The table lists 14 crystals that contain iron with their maximum atomic spin moment and density, calculated with PBEsol in the unnamed plane-wave code.

| crystal | max. spin moment of an atom (μB) | density (g/cm³) |
|---|---|---|
| Ta3FeS6 (P6_322) | 0.4 | 8.28 |
| Al5FeCu4 (C2/m) | 0.7 | 5.51 |
| LuFe2 (cubic Laves) | 1.6 | 11.09 |
| CaZn5CdFe5 (P3m1) | 2.2 | 7.07 |
| Fe2Ni (I4/mmm) | 2.4 | 8.69 |
| BiFeO3 (R3m) | 2.5 | 8.91 |
| Fe4Co6NiPt (Fmm2) | 2.6 | 10.31 |
| Fe2CoSi (F-43m) | 2.6 | 7.79 |
| SrFeO3 (cubic perovskite) | 2.7 | 5.87 |
| Fe6Co5Ni (Cmmm) | 2.7 | 8.67 |
| BaSr2Fe3O9 (P-3m1) | 2.7 | 6.20 |
| Fe3NiPdPt (Amm2) | 2.8 | 11.69 |
| Fe2PdPt5 (I4/mmm) | 3.3 | 17.33 |
| CsFeBr4 (P4/mmm) | 3.5 | 4.08 |

The maximum atomic spin moment is of no clear help in judging the density for these crystals.